Calculated values of maximum gap near the Fermi level and outward shift of the neighbours follow for 10 point defects in crystals that contain hydrogen. Method: PBE. Program: unnamed code.

| crystal | crystal structure | defect | max. gap near the Fermi level (eV) | mean outward shift of neighbours (Å) |
|---|---|---|---|---|
| RbNaH2O2 | Pm | Na-on-Rb antisite, cell of 48 atoms | 2.6 | −0.2 |
| AgHF2 | R-3m | F vacancy, cell of 51 atoms | 1.3 | −0.1 |
| Al5HO8 | P6_3mc | O vacancy (site 2 of 4), cell of 27 atoms | 2.8 | 0.0 |
| Sc2P3H3O9 | P6_3/m | H vacancy, cell of 33 atoms | 1.7 | 0.0 |
| LuHS | P4/nmm | S vacancy, cell of 23 atoms | 0.9 | 0.0 |
| CaH2 | Pnma | H vacancy (11-fold site), cell of 47 atoms | 2.0 | 0.0 |
| Y2P3H6F3 | P321 | F vacancy, cell of 41 atoms | 1.7 | 0.1 |
| FeH4Cl2O2 | C2/m | Fe vacancy, cell of 35 atoms | 0.6 | 0.1 |
| Ba2CoH6O6 | P2_1/c | H vacancy (site 1 of 3), cell of 29 atoms | 0.4 | 0.3 |
| CuAsH2O4 | Pna2_1 | H vacancy (site 1 of 2), cell of 31 atoms | 0.5 | 0.3 |

In most cases, a larger outward shift of the neighbours goes with a smaller maximum gap near the Fermi level. An exception: the O vacancy in Al5HO8 has a larger outward shift of the neighbours than the F vacancy in AgHF2 (0.0 Å, −0.1 Å), but a larger maximum gap near the Fermi level (2.8 eV, 1.3 eV). The same kind of exception occurs for the F vacancy in Y2P3H6F3 and the S vacancy in LuHS. The F vacancy in Y2P3H6F3 has the larger outward shift of the neighbours, 0.1 Å compared with 0.0 Å. Its maximum gap near the Fermi level, however, is larger, 1.7 eV compared with 0.9 eV. The maximum gap near the Fermi level of the O vacancy in Al5HO8 is the largest in the set (2.8 eV). The maximum gap near the Fermi level of the H vacancy in Ba2CoH6O6 is the smallest (0.4 eV).